**Calculated density of states near the Fermi level and surface energy of films with (11-20) faces**

Calculations with rev-vdW-DF2 in CP2K gave the density of states near the Fermi level and surface energy of the 7 films with (11-20) faces in this table.

```
crystal,crystal structure,film,DOS within 0.2 eV of the Fermi level (states/eV per atom),surface energy (J/m²)
Al2CS(11-20),R-3m,4.8 Å,0.3,1.86
BaPdAs(11-20),P-6m2,6.5 Å,1.1,0.92
InBSbN(11-20),P3m1,5.4 Å,0.3,0.47
HfN(11-20),wurtzite,8.6 Å,0.3,1.37
MoN(11-20),WC type,10.0 Å,0.6,2.36
PdTeSe(11-20),P3m1,5.9 Å,0.3,0.77
Ba2N(11-20),R-3m,9.9 Å,0.4,0.42
```

The surface energy ranges from 0.42 J/m² for Ba2N(11-20) to 2.36 J/m² for MoN(11-20). Here the surface energy does not follow the density of states near the Fermi level in any clear pattern.